Calculated formation energy, band gap on the k-point mesh and maximum atomic spin moment of crystals that contain vanadium

Below are the formation energy, band gap on the k-point mesh and maximum atomic spin moment of 12 crystals that contain vanadium. They were calculated with PBE+U. The program was VASP. A gap below 0.1 eV counts as zero.

```
crystal             formation energy (eV/atom)  gap on the k-point mesh (eV)  max. spin moment of an atom (μB)
Ba4NaV3O12 (Im-3m)                       -2.77                           1.6                              0.00
V4InO10 (C2/m)                           -2.20                           0.0                              0.52
K2V2In2O7 (P1)                           -2.12                           0.8                              1.88
YV3AgO8 (P3m1)                           -2.39                           1.3                              1.05
VCd3Fe3O8 (C2/m)                         -1.60                           0.6                              3.74
Ba5V4NiO15 (Cmmm)                        -2.72                           0.0                              1.80
Li5V2O6 (Cc)                             -2.33                           1.4                              1.86
VCrBeO4 (P2_1/c)                         -2.65                           2.1                              2.94
Rb4VCoO6 (Amm2)                          -1.92                           1.7                              2.95
LiVAsO4 (Cmcm)                           -2.10                           1.1                              2.68
Ta3V4ReO20 (Pm)                          -2.70                           0.0                              0.99
VMn3Ga2O8 (C2/m)                         -2.18                           0.4                              4.58
```

VCd3Fe3O8 has the highest formation energy in the table, at -1.60 eV/atom. Ba4NaV3O12 has the lowest, at -2.77 eV/atom. As a rule, a higher formation energy goes with a larger maximum atomic spin moment in this table. Compare V4InO10 with Ba5V4NiO15. The formation energy is higher for V4InO10 (-2.20 eV/atom against -2.72 eV/atom). The maximum atomic spin moment is smaller for V4InO10 (0.52 μB against 1.80 μB). This runs against the tendency. V4InO10 and VMn3Ga2O8 have nearly the same formation energy, -2.20 eV/atom and -2.18 eV/atom. Their maximum atomic spin moment differs clearly, with 0.52 μB against 4.58 μB. Whether each of these crystals can be made is not shown by these calculations. Some have so far existed only on paper.